Survey of maximum zone-centre phonon frequency without LO shift, Poisson's ratio, density of states near the Fermi level and shear modulus across crystals of space group R3m

Calculations with PBEsol in VASP 6.6.1 give the maximum zone-centre phonon frequency without LO shift, Poisson's ratio, density of states near the Fermi level and shear modulus of 11 crystals of space group R3m. The table collects the results.

| crystal | max. phonon at Γ, no LO shift (cm⁻¹) | Poisson's ratio | DOS within 0.2 eV of the Fermi level (states/eV per atom) | shear modulus (GPa) |
|---|---|---|---|---|
| TlCdSbS | 228.8 | 0.351 | 0.079 | 14 |
| ZnHgTeS | 291.1 | 0.334 | 0.062 | 20 |
| In2PN | 485.3 | 0.339 | 0.128 | 31 |
| Al4SbP3 | 436.3 | 0.285 | 0.049 | 37 |
| Al2CuAg | 337.2 | 0.329 | 0.277 | 42 |
| InBAsP | 707.0 | 0.267 | 0.297 | 45 |
| WMoGe | 243.4 | 0.392 | 0.577 | 47 |
| NiS | 391.5 | 0.294 | 0.479 | 69 |
| WSiC2 | 780.7 | 0.289 | 0.394 | 115 |
| AlBPN | 857.8 | 0.224 | 0.273 | 116 |
| WMoC | 674.8 | 0.307 | 0.485 | 142 |

Crystals with a higher shear modulus tend to have a higher density of states near the Fermi level as well. The rule is not strict. Compare AlBPN and WMoGe. The shear modulus of AlBPN is higher, at 116 GPa against 47 GPa. Yet its density of states near the Fermi level is lower: 0.273 states/eV per atom against 0.577 states/eV per atom. At the top of the range lies WMoC, with a shear modulus of 142 GPa. At the bottom lies TlCdSbS, with 14 GPa. Of the crystals listed, 3 contain tungsten. Their mean shear modulus is 101 GPa. The mean for the remainder is 47 GPa.